### Table of electron affinity, band gap and ionisation energy for films that contain titanium

Listed here are electron affinity, band gap and ionisation energy for 16 films that contain titanium. The values were obtained from calculations with PBE in GPAW. All structures had previously been relaxed using PBEsol.

| crystal | crystal structure | film | electron affinity (eV) | band gap (eV) | ionisation energy (eV) |
|---|---|---|---|---|---|
| TiWO4(100) | Imm2 | 8.0 Å | 3.399 | 0.3 | 3.7 |
| TiC(110) | zinc blende | 6.7 Å | 3.399 | 0.3 | 3.7 |
| MgTiIn2N4(11-20) | P-6m2 | 3.5 Å | 3.510 | 0.6 | 4.1 |
| TiSiC2(11-20) | P3m1 | 8.1 Å | 3.332 | 1.0 | 4.3 |
| Cs2TiBr2Cl4(110) | Imm2 | 18.0 Å | 4.331 | 1.7 | 6.1 |
| TiO2(001) | I4_1/amd | 4.8 Å | 4.250 | 1.9 | 6.1 |
| TiZnO3(0001) | R-3 | 9.2 Å | 3.210 | 3.2 | 6.4 |
| Cs2TiBr3Cl3(11-20) | R3m | 14.8 Å | 4.735 | 1.7 | 6.5 |
| Ti2SeO3(001) | – | 9 Å, Se at the surface | 4.967 | 1.7 | 6.6 |
| ZrTiO4(100) | I-4m2 | 7.8 Å | 3.926 | 2.9 | 6.8 |
| Ti2SO3(001) | – | 9 Å, S at the surface | 5.155 | 2.0 | 7.2 |
| HfTiO4(110) | Pmc2_1 | 10.7 Å | 4.301 | 3.1 | 7.4 |
| TiGeO4(100) | Cmmm | 9.6 Å | 6.310 | 1.1 | 7.5 |
| TiSiO4(100) | Cmmm | 15.6 Å | 6.493 | 1.0 | 7.5 |
| CsRbTiF6(11-20) | P3m1 | 12.1 Å | 3.203 | 4.6 | 7.8 |
| TiGe2O6(001) | C2 | 11.6 Å | 4.758 | 3.5 | 8.3 |

In general, the band gap is larger where the ionisation energy is higher. Not all crystals follow this pattern. For TiGeO4(100), the ionisation energy is 7.5 eV and thus higher than the 6.4 eV of TiZnO3(0001), while the band gap of TiGeO4(100) (1.1 eV) is smaller than that of TiZnO3(0001) (3.2 eV). The crystals HfTiO4(110) and TiGeO4(100) have nearly the same ionisation energy (7.4 eV and 7.5 eV) but clearly different values of band gap (3.1 eV and 1.1 eV). The mean ionisation energy is 6.8 eV for the 10 crystals that contain oxygen and 5.4 eV for all others.